# Ionisation energy, band gap and electron affinity across a set of films with (110) faces

Calculated with HSE06 in VASP, the ionisation energy, band gap and electron affinity of 10 films with (110) faces are collected in the table below. The crystal structures had been relaxed with PBEsol before these calculations.

| crystal | crystal structure | film | ionisation energy (eV) | band gap (eV) | electron affinity (eV) |
|---|---|---|---|---|---|
| Sb4Te3Se3(110) | P-1 | 14.0 Å | 5.092 | 0.727 | 4.36 |
| SiGeSn(110) | C2/m | 7.9 Å, H-capped | 5.325 | 2.274 | 3.05 |
| CsCl(110) | rock salt | 4.9 Å | 6.606 | 5.543 | 1.06 |
| ZnS(110) | zinc blende | 7.6 Å | 6.768 | 3.723 | 3.05 |
| KH(110) | rock salt | 4.0 Å | 4.197 | 3.354 | 0.84 |
| AlN(110) | rock salt | 7.2 Å | 5.300 | 1.910 | 3.39 |
| Lu2Si2O7(110) | C2/m | 10.6 Å | 7.838 | 5.770 | 2.07 |
| BaTe(110) | rock salt | 7.4 Å | 4.030 | 1.614 | 2.42 |
| CdSe(110) | zinc blende | 10.7 Å | 6.223 | 2.189 | 4.03 |
| SrZnTe2(110) | – | 9 Å, Zn at the surface | 6.147 | 0.754 | 5.39 |

- Taken over the whole table, a smaller electron affinity is mostly found together with a larger band gap.
- The tendency does not hold for Lu2Si2O7(110) and KH(110). Of the two, Lu2Si2O7(110) has the larger band gap (5.770 eV against 3.354 eV), while its electron affinity is larger: 2.07 eV against 0.84 eV.
- Of the entries, 3 contain tellurium, and their mean electron affinity is 4.06 eV, compared with 2.50 eV for the remaining crystals.